### Calculated effective hole mass, band gap and effective electron mass for crystals of space group Pm

This file holds effective hole mass, band gap and effective electron mass for 15 crystals of space group Pm. The values come from LDA calculations run in GPAW. The crystal structures were relaxed with PBEsol before these calculations.

\begin{tabular}{lrrr}
\hline
crystal & hole mass (mₑ) & band gap (eV) & electron mass (mₑ) \\
\hline
SiGe2SnO8 & 1.35 & 1.678 & 0.26 \\
Al8As5P3 & 0.28 & 1.196 & 0.31 \\
Ga5In3N8 & 0.29 & 0.860 & 0.11 \\
Mg2ZnCdSe4 & 0.28 & 1.209 & 0.11 \\
MgZnGe2O4 & 4.88 & 1.682 & 0.39 \\
Mg2ZnCdTe4 & 0.23 & 1.119 & 0.10 \\
HfSiGeSnO8 & 1.72 & 1.914 & 0.33 \\
Ta3VS10 & 1.51 & 0.460 & 1.60 \\
AlGa2BN4 & 0.62 & 3.054 & 0.33 \\
Al3GaAs2P2 & 0.25 & 1.200 & 0.17 \\
MgZn8CdSe10 & 0.26 & 1.020 & 0.09 \\
Cd2SeS & 0.19 & 0.518 & 0.07 \\
Mg2ZnCdS4 & 0.43 & 1.875 & 0.18 \\
SiGeSn2O8 & 1.52 & 1.448 & 0.24 \\
Mg3CdHgSe4S & 0.23 & 0.512 & 0.09 \\
\hline
\end{tabular}

Sorting by effective electron mass roughly sorts by effective hole mass too. Crystals with a larger effective electron mass mostly have a larger effective hole mass. The trend does not hold for AlGa2BN4 and SiGeSn2O8. Effective electron mass: 0.33 mₑ for AlGa2BN4, 0.24 mₑ for SiGeSn2O8. Effective hole mass: 0.62 mₑ for AlGa2BN4, 1.52 mₑ for SiGeSn2O8. So AlGa2BN4 has the larger effective electron mass, but its effective hole mass is smaller. Al8As5P3 and Mg2ZnCdS4 are another exception. Al8As5P3 has the larger effective electron mass (0.31 mₑ against 0.18 mₑ), but its effective hole mass is smaller: 0.28 mₑ against 0.43 mₑ. 4 crystals in the table contain germanium. Their mean effective hole mass is 2.37 mₑ, against 0.42 mₑ for the rest. LDA usually gives band gaps that are smaller than measured values. These calculations do not show whether all of these crystals can be made. Some exist only on paper.